### Comparing minimum direct gaps among crystals that contain chlorine

For 6 crystals that contain chlorine, we collect here the minimum direct gaps as calculated with PBEsol+D3(BJ) using PySCF. All calculations start from structures that had already been relaxed with r2SCAN. The mean atomic mass is included for reference. It follows from the formula and is not an outcome of the calculations.

```
crystal   structure  mean atomic mass (u)  minimum direct gap (eV)
NaCl      rock salt                    29                     4.97
Rb2SnCl6      Fm-3m                    56                     2.41
CdCl2          Pnnm                    61                     2.46
CdCl2          Pbcn                    61                     2.25
CdCl2        rutile                    61                     2.14
Cs2SnCl6      Fm-3m                    66                     2.57
```

- The minimum direct gap spans from 2.14 eV for CdCl2 (rutile) up to 4.97 eV for NaCl.
- We find no consistent pattern linking the minimum direct gap to the mean atomic mass in this table.
- Of the crystals in the table, 3 contain cadmium. Their mean minimum direct gap is 2.28 eV, against 3.32 eV for the others.